## Calculated work function and density of states near the Fermi level for sheets that contain sulfur

Calculated with PBE in PySCF, the work function and density of states near the Fermi level of 6 sheets that contain sulfur are listed here. Structures come from an earlier relaxation with PBE+D3(BJ).

\begin{tabular}{lrrr}
\hline
crystal & form & work function (eV) & DOS within 0.2 eV of the Fermi level (states/eV per atom) \\
\hline
TaS2 & 4 layers & 6.036 & 0.73 \\
ReMoS4 & single layer & 4.338 & 0.51 \\
TaMoS4 & 2 layers & 6.044 & 0.45 \\
TaSnSe2S2 & 2 layers & 5.468 & 0.40 \\
MoSnSe2S2 & 2 layers & 5.701 & 0.34 \\
TiSnSe2S2 & 2 layers & 5.904 & 0.24 \\
\hline
\end{tabular}

The table shows no clear tendency connecting work function with density of states near the Fermi level. Mean density of states near the Fermi level: 0.33 states/eV per atom for the 3 crystals that contain selenium, 0.56 states/eV per atom for the others.